To get a feel for how such data can be read, we start from a table of 8 crystals of space group P-6m2. Their elastic constant C44, volume per atom and Poisson's ratio were calculated with SevenNet-l3i5 in SevenNet. We should add that calculations alone do not show whether all of these crystals can be made. Several of them are so far purely theoretical.

| crystal | C44 (GPa) | volume per atom (Å³) | Poisson's ratio |
|---|---|---|---|
| La2HSeSF | 35 | 19.840 | 0.29 |
| TiNbN2 | 85 | 10.413 | 0.31 |
| Ca2Sc2As2C | 32 | 23.053 | 0.34 |
| Sr2Sc2As2C | 23 | 24.971 | 0.35 |
| Ba2Sc2As2C | 18 | 26.878 | 0.35 |
| TiCo6W | 64 | 11.632 | 0.36 |
| Nb2WCN2 | 40 | 11.141 | 0.37 |
| Co2AuSn | 46 | 17.062 | 0.40 |

There is a clear inverse trend between the elastic constant C44 and the volume per atom. On the whole, the crystals with a higher elastic constant C44 show a smaller volume per atom. The comparison of TiCo6W with Nb2WCN2 goes against the trend. Although TiCo6W has the higher elastic constant C44 of the two, 64 GPa rather than 40 GPa, its volume per atom is larger: 11.632 Å³ against 11.141 Å³.